Calculations with PBE in GPAW 26.7.0 gave the mean nearest-neighbour distance and ionisation energy of 12 films that contain germanium, which are collected in this table.

| crystal | crystal structure | film | mean nearest-neighbour distance (Å) | ionisation energy (eV) |
|---|---|---|---|---|
| GeO2(0001) | P3_121 | 13.4 Å | 1.773 | 8.342 |
| GeSnO4(010) | Cmmm | 13.3 Å | 1.956 | 7.430 |
| ZnGeO3(11-20) | R-3 | 10.1 Å | 1.893 | 7.287 |
| SiGeO4(001) | P2_1/c | 9.4 Å | 1.746 | 7.099 |
| SiGeN2O(010) | Cm | 7.5 Å | 1.708 | 6.492 |
| Ge2SnN4(010) | P2_1/m | 6.4 Å | 1.849 | 5.999 |
| Si6GeC(11-20) | P3m1 | 9.2 Å | 2.178 | 4.933 |
| Si2Ge2SnC(100) | Imm2 | 3.8 Å | 2.057 | 4.888 |
| Ge5Te3SeS(010) | Cm | 8.2 Å | 2.630 | 4.882 |
| HfGeTe4(110) | Cmc2_1 | 7.7 Å | 2.730 | 4.774 |
| Ge2BiSbTe5(010) | Cm | 12.3 Å | 2.824 | 4.691 |
| Mg6SiGeSn(100) | Imm2 | 9.2 Å | 2.742 | 3.782 |

The mean nearest-neighbour distance ranged from 1.708 Å for SiGeN2O(010) to 2.824 Å for Ge2BiSbTe5(010). In most cases, a higher ionisation energy went with a smaller mean nearest-neighbour distance. The tendency did not hold for GeSnO4(010) and SiGeN2O(010). GeSnO4(010) had an ionisation energy of 7.430 eV and a mean nearest-neighbour distance of 1.956 Å, while SiGeN2O(010) had 6.492 eV and 1.708 Å, so the higher ionisation energy came with the larger mean nearest-neighbour distance. For Si2Ge2SnC(100) the ionisation energy was 4.888 eV and the mean nearest-neighbour distance 2.057 Å. For Ge5Te3SeS(010) the ionisation energy was almost the same, 4.882 eV, while the mean nearest-neighbour distance was clearly different, 2.630 Å.